Mean nearest-neighbour distance, formation energy and maximum zone-centre phonon frequency without LO shift for a set of crystals that contain germanium

In the table below are the mean nearest-neighbour distance, formation energy and maximum zone-centre phonon frequency without LO shift of 19 crystals that contain germanium. These values were not taken from elsewhere but calculated by us with PBEsol in the unnamed code.

| crystal | structure | mean nearest-neighbour distance (Å) | formation energy (eV/atom) | max. phonon at Γ, no LO shift (cm⁻¹) |
|---|---|---|---|---|
| Zr6GeBi2 | P-62m | 2.8476 | -0.57 | 281.98 |
| Ge2SnSe3 | I4/mmm | 2.7473 | -0.29 | 141.62 |
| In2GeTe | I-42d | 2.6882 | -0.10 | 238.24 |
| LiAuGe | P6_3/mmc | 2.6634 | -0.40 | 345.50 |
| ZnAg2GeTe4 | I-4 | 2.6524 | -0.12 | 211.86 |
| Ti2SiGe | C2/m | 2.6027 | -0.57 | 351.03 |
| TiMoGe | I4/mmm | 2.5976 | -0.47 | 287.54 |
| Ru2Ge3 | I4/mmm | 2.5867 | -0.10 | 238.13 |
| TlIr2Ge2 | P-3m1 | 2.4821 | 0.08 | 281.02 |
| Hf2CoCuGe2 | R3m | 2.4769 | -0.58 | 265.67 |
| Ge3As4 | P31c | 2.4641 | 0.13 | 262.63 |
| SiGe9 | R3m | 2.4371 | 0.01 | 387.70 |
| NiIrGe2 | Pmc2_1 | 2.3849 | -0.36 | 274.15 |
| Cu2GeS3 | Imm2 | 2.2419 | -0.37 | 386.00 |
| Hf3GeO8 | Cmmm | 1.9832 | -3.02 | 795.17 |
| ZrGeO4 | P2_1/c | 1.9001 | -2.50 | 774.15 |
| Cd2SiGeO6 | R3 | 1.8935 | -1.80 | 716.31 |
| ZrGeO4 | C2/m | 1.8434 | -2.52 | 898.08 |
| HfGeO4 | P6_3mc | 1.7706 | -2.44 | 1010.98 |

There is a general tendency for the maximum zone-centre phonon frequency without LO shift to be lower where the mean nearest-neighbour distance is larger, even if not every crystal follows it. This tendency does not hold everywhere. Zr6GeBi2 has a larger mean nearest-neighbour distance than Ru2Ge3 (2.8476 Å against 2.5867 Å), yet its maximum zone-centre phonon frequency without LO shift of 281.98 cm⁻¹ is higher than the 238.13 cm⁻¹ of Ru2Ge3. Of all the entries, Zr6GeBi2 shows the largest mean nearest-neighbour distance, namely 2.8476 Å, and HfGeO4 the smallest, namely 1.7706 Å.